### Density of states near the Fermi level and work function of films with (100) faces

PBE calculations in CP2K give the density of states near the Fermi level and work function of the 8 films with (100) faces listed here. All structures had first been relaxed, using PBEsol.

\begin{tabular}{lrrrr}
\hline
crystal & crystal structure & film & DOS within 0.2 eV of the Fermi level (states/eV per atom) & work function (eV) \\
\hline
TiIrO4(100) & Cmmm & 12.8 Å & 0.471 & 5.767 \\
RuO2(100) & rutile & 6.7 Å & 0.710 & 5.627 \\
NiPd2IrGe2(100) & P4/nmm & 7.4 Å & 0.528 & 4.742 \\
Co2NiSi6(100) & Immm & 3.8 Å & 0.525 & 4.705 \\
TaWSi4(100) & C2/m & 4.0 Å & 0.755 & 4.524 \\
NbWSi4(100) & C2/m & 4.0 Å & 0.854 & 4.478 \\
Ga4In(100) & P4/nbm & 8.6 Å & 0.349 & 3.990 \\
LaRhSi3(100) & I4mm & 12.7 Å & 0.361 & 3.961 \\
\hline
\end{tabular}

Sorting by density of states near the Fermi level leaves the work function without any clear pattern. The density of states near the Fermi level is highest for NbWSi4(100) and lowest for Ga4In(100), at 0.854 states/eV per atom and 0.349 states/eV per atom.